For 11 crystals that contain tungsten we calculated the maximum zone-centre phonon frequency without LO shift, density and mean nearest-neighbour distance with vdW-DF-cx, using SIESTA, and the results are collected in the table below. The mean atomic mass listed in the table is taken from the formula rather than from the calculations.

<table>
<tr><th>crystal</th><th>structure</th><th>max. phonon at Γ, no LO shift (cm⁻¹)</th><th>mean atomic mass (u)</th><th>density (g/cm³)</th><th>mean nearest-neighbour distance (Å)</th></tr>
<tr><td>WMoO6</td><td>P4mm</td><td>1009.16</td><td>47.0</td><td>5.535</td><td>1.83</td></tr>
<tr><td>WO3</td><td>ReO3 type</td><td>585.34</td><td>58.0</td><td>6.918</td><td>1.91</td></tr>
<tr><td>WO3</td><td>P6/mmm</td><td>978.78</td><td>58.0</td><td>6.345</td><td>1.91</td></tr>
<tr><td>InWO4</td><td>Cmmm</td><td>781.79</td><td>60.4</td><td>8.156</td><td>1.99</td></tr>
<tr><td>WMoN2</td><td>Pmm2</td><td>588.17</td><td>77.0</td><td>12.602</td><td>2.17</td></tr>
<tr><td>WS3</td><td>P6/mmm</td><td>466.55</td><td>70.0</td><td>4.219</td><td>2.34</td></tr>
<tr><td>CrWSe2S2</td><td>P3m1</td><td>440.67</td><td>76.3</td><td>6.957</td><td>2.41</td></tr>
<tr><td>WS2</td><td>R3m</td><td>431.43</td><td>82.7</td><td>7.766</td><td>2.42</td></tr>
<tr><td>WSe3</td><td>P6/mmm</td><td>265.45</td><td>105.2</td><td>5.366</td><td>2.47</td></tr>
<tr><td>WMoSe4</td><td>P-6m2</td><td>346.35</td><td>99.3</td><td>7.965</td><td>2.55</td></tr>
<tr><td>WMo</td><td>Cmme</td><td>259.91</td><td>139.9</td><td>14.790</td><td>2.73</td></tr>
</table>

Of all the crystals listed, WMoO6 has the highest maximum zone-centre phonon frequency without LO shift (1009.16 cm⁻¹) and WMo the lowest (259.91 cm⁻¹). As a rule, though not in every case, the crystals with a larger mean nearest-neighbour distance are those with a lower maximum zone-centre phonon frequency without LO shift. InWO4 and WO3 (ReO3 type) run against this tendency. Although the mean nearest-neighbour distance of InWO4 is larger, 1.99 Å as against 1.91 Å, its maximum zone-centre phonon frequency without LO shift (781.79 cm⁻¹) is higher than that of WO3 (ReO3 type) (585.34 cm⁻¹). Along WO3 (P6/mmm) 978.78 cm⁻¹, WS3 466.55 cm⁻¹, WSe3 265.45 cm⁻¹, with only one element changing down its group, the maximum zone-centre phonon frequency without LO shift goes down each time. Averaged over the 4 crystals that contain oxygen, the maximum zone-centre phonon frequency without LO shift is 838.77 cm⁻¹, whereas the remaining crystals average 399.79 cm⁻¹.